Listed here are 12 crystals of three elements with their volume per atom and net spin moment per atom, calculated with PBEsol in VASP. Mean atomic masses are taken from the formulas, not from the calculations.

| crystal | volume per atom (Å³) | net moment per atom (μB) | mean atomic mass (u) |
|---|---|---|---|
| Nb2CrFe (P4/mmm) | 14.01 | 0.067 | 73.41 |
| Mn3AlN (Pm-3m) | 10.32 | 0.545 | 41.16 |
| CeScO3 (P3m1) | 12.96 | 0.200 | 46.61 |
| LaCo4Ni (Cmmm) | 13.83 | 0.949 | 72.22 |
| NaV2O5 (Pmmn) | 12.23 | 0.125 | 25.61 |
| NbRuO4 (P2_1/c) | 10.00 | 0.046 | 43.00 |
| MnGaRh2 (Heusler) | 13.30 | 1.021 | 82.62 |
| Fe2PSe5 (I4_1/amd) | 21.87 | 0.000 | 67.19 |
| HfTi3Se8 (Cmmm) | 20.48 | 0.106 | 79.49 |
| LiNiO2 (P4/mmm) | 7.70 | 0.000 | 24.41 |
| Ni2CuO3 (C2/m) | 8.90 | 0.059 | 38.15 |
| Mn5ZnO8 (F-43m) | 9.73 | 0.244 | 33.43 |

Of all entries, Fe2PSe5 has the largest volume per atom (21.87 Å³). LiNiO2 has the smallest (7.70 Å³). Where the mean atomic mass is higher, the volume per atom is usually larger too. An exception is MnGaRh2. Its mean atomic mass is higher than that of Fe2PSe5 (82.62 u against 67.19 u), but its volume per atom is smaller: 13.30 Å³ against 21.87 Å³. NbRuO4 and NaV2O5 are also an exception. NbRuO4 has the higher mean atomic mass (43.00 u against 25.61 u), yet its volume per atom is smaller (10.00 Å³ against 12.23 Å³).